This table gathers 9 crystals that contain yttrium and gives the density of states near the Fermi level, band gap and mean nearest-neighbour distance of each, as PW91 predicts them in GPAW.

```
crystal    structure  DOS within 0.2 eV of the Fermi level (states/eV per atom)  band gap (eV)  mean nearest-neighbour distance (Å)
YZn        CsCl type                                                      1.144            0.0                                 3.09
YTe        NiAs type                                                      0.748            0.0                                 3.10
YPt3      Cu3Au type                                                      0.688            0.0                                 2.92
YPb3      Cu3Au type                                                      0.616            0.0                                 3.45
YAl2     cubic Laves                                                      0.589            0.0                                 2.94
YSe        rock salt                                                      0.520            0.0                                 2.88
YNi2B2C       I4/mmm                                                      0.486            0.0                                 1.86
YScAs2        P4/mmm                                                      0.115            0.0                                 2.83
YScP2         P4/mmm                                                      0.107            0.0                                 2.75
```

Between YNi2B2C, at 1.86 Å, and YPb3, at 3.45 Å, lie the mean nearest-neighbour distances of all the other crystals. Crystals with a larger mean nearest-neighbour distance mostly have a higher density of states near the Fermi level as well. With a mean nearest-neighbour distance of 3.45 Å, YPb3 outranks YZn at 3.09 Å. Its density of states near the Fermi level, however, comes out lower: 0.616 states/eV per atom for YPb3 against 1.144 states/eV per atom for YZn.